## Band gaps for crystals of space group P6_3mc

Below are the band gaps of 11 crystals of space group P6_3mc. These were computed, not measured. We used PBE as run in ABINIT. The crystal structures had been relaxed with PBEsol before these calculations. The mean atomic mass in the table followed directly from each formula.

```
crystal  band gap (eV)  mean atomic mass (u)
Hf2MoC3            0.0                  81.5
SnC                0.9                  65.4
TaSiC2             0.0                  58.3
HfSiC2             1.1                  57.6
ZnS                2.2                  48.7
NbGaC2             0.3                  46.7
NbSiC2             0.0                  36.3
AlGa2N3            2.6                  34.7
MoSi2C3            0.0                  31.4
TiGeO4             4.4                  30.7
VSiC2              0.0                  25.8
```

We looked for a link between band gap and mean atomic mass. The table showed none that was clear. The 8 crystals that contain carbon had a mean band gap of 0.3 eV. The others averaged 3.1 eV.